The table below lists the band gap and formation energy of 14 crystals that contain iodine, all calculated with PBEsol in ABINIT 10.8.3.

```
crystal,structure,band gap (eV),formation energy (eV/atom)
Ag4IBr3,Pm-3m,0.35,-0.3605
Ta3NbSe16I2,F222,0.19,-0.5810
RbIBr2,P4/mmm,1.17,-0.9534
Cu2AgI3,I-4m2,0.99,-0.2873
Li3ICl2,I4/mmm,4.43,-1.6622
CsI,rock salt,3.91,-1.7182
Ba4I2BrClF4,I4mm,4.29,-3.1099
RbPbIBrCl,Pmmm,1.24,-1.3061
RbPbI2Br,Pmmm,2.03,-1.1755
K2AuBiI6,Fm-3m,0.00,-0.8863
Nb2Se8I,I422,0.00,-0.6099
LiCuI2,Pmn2_1,1.90,-0.8108
NiI,rock salt,0.00,0.0717
Ag2HgI4,I-4,1.10,-0.4305
```

There is a general tendency for the formation energy to be lower when the band gap is larger, but it is a tendency, not a strict rule. For Cu2AgI3 and K2AuBiI6, the band gap is 0.99 eV and 0.00 eV, and the formation energy is -0.2873 eV/atom and -0.8863 eV/atom. Here the crystal with the larger band gap has the higher formation energy, against the tendency.